For 9 crystals that contain lanthanum, band gaps were calculated with HSEsol using VASP. The results are listed below. Structural relaxation was done separately, with r2SCAN, before these runs. The mean atomic mass is not a calculated result. It follows from the formula.

| crystal | structure | band gap (eV) | mean atomic mass (u) |
|---|---|---|---|
| LaCuTeS | P2_1/c | 1.03 | 90.53 |
| La2ScAlO6 | Fm-3m | 4.42 | 44.58 |
| La2ScBiO6 | Fm-3m | 0.82 | 62.77 |
| LaYAl2O6 | P-3m1 | 5.03 | 37.78 |
| CsLaPb2O6 | P4/mmm | 0.00 | 78.22 |
| LaNbSe4 | C2/c | 0.48 | 91.28 |
| LaZnSbO | P4/nmm | 0.64 | 85.51 |
| LaN | rock salt | 0.73 | 76.46 |
| LaTaO4 | P-4m2 | 3.45 | 63.98 |

At the top of the band gap range is LaYAl2O6 with 5.03 eV. At the bottom is CsLaPb2O6 with 0.00 eV. Mean atomic mass generally runs against band gap: crystals whose band gap is larger mostly have a lower mean atomic mass. The tendency does not hold for LaCuTeS and CsLaPb2O6. With band gap values of 1.03 eV and 0.00 eV, the mean atomic mass of LaCuTeS is higher: 90.53 u against 78.22 u. Mean band gap is 2.39 eV for the 6 crystals that contain oxygen and 0.75 eV for the rest.